Calculated with r2SCAN in VASP 6.6.1: minimum direct gaps of 12 crystals of space group Cc. Before these calculations, all structures had been relaxed with PBEsol. The mean atomic mass is not a calculated result. It follows from the formula.

\begin{tabular}{lrr}
\hline
crystal & mean atomic mass (u) & minimum direct gap (eV) \\
\hline
SiO2 & 20.03 & 6.24 \\
Mg2HfSiO6 & 35.12 & 5.61 \\
Si3Ge3N8 & 29.59 & 4.01 \\
Ge2N2O & 37.85 & 3.21 \\
Mg2SiSnO6 & 29.14 & 2.86 \\
Al3AsP2 & 36.30 & 2.03 \\
Zn4SnS6 & 52.05 & 1.71 \\
LiAgSe3C & 60.62 & 1.45 \\
InSbSe3 & 94.70 & 1.27 \\
BiSbSe3 & 113.53 & 0.95 \\
SiGe & 50.36 & 0.86 \\
GaCuTeSe & 84.96 & 0.66 \\
\hline
\end{tabular}

SiO2 has the largest minimum direct gap in the table, 6.24 eV. GaCuTeSe has the smallest, 0.66 eV. Crystals with a larger minimum direct gap mostly have a lower mean atomic mass. Mg2HfSiO6 and Mg2SiSnO6 go against this. Mg2HfSiO6 has the larger minimum direct gap (5.61 eV against 2.86 eV), yet its mean atomic mass is higher: 35.12 u against 29.14 u. Split the table into the 4 crystals that contain oxygen and the rest. The mean minimum direct gap is 4.48 eV in the first group and 1.62 eV in the second.